For 8 crystals of the NiAs type, we calculated the lattice parameter c and formation energy with AM05 in VASP, and the results are collected in the table below.

```
crystal   c (Å)  formation energy (eV/atom)
SiGe     5.8343                      0.2719
NbP      6.6943                     -1.0501
NaBr     7.5004                     -1.5319
SiC      4.7290                      0.4130
MgS      6.1340                     -1.3574
TiGe     6.4590                     -0.4469
PtAs     5.3921                     -0.2608
PtBi     5.4750                     -0.2539
```

At 7.5004 Å, the lattice parameter c of NaBr is the largest in the table. That of SiC, 4.7290 Å, is the smallest. Crystals with a larger lattice parameter c tend to have a lower formation energy. One departure from this trend involves SiGe and PtAs: although the lattice parameter c of SiGe is larger (5.8343 Å versus 5.3921 Å), its formation energy, 0.2719 eV/atom, is higher than that of PtAs, -0.2608 eV/atom.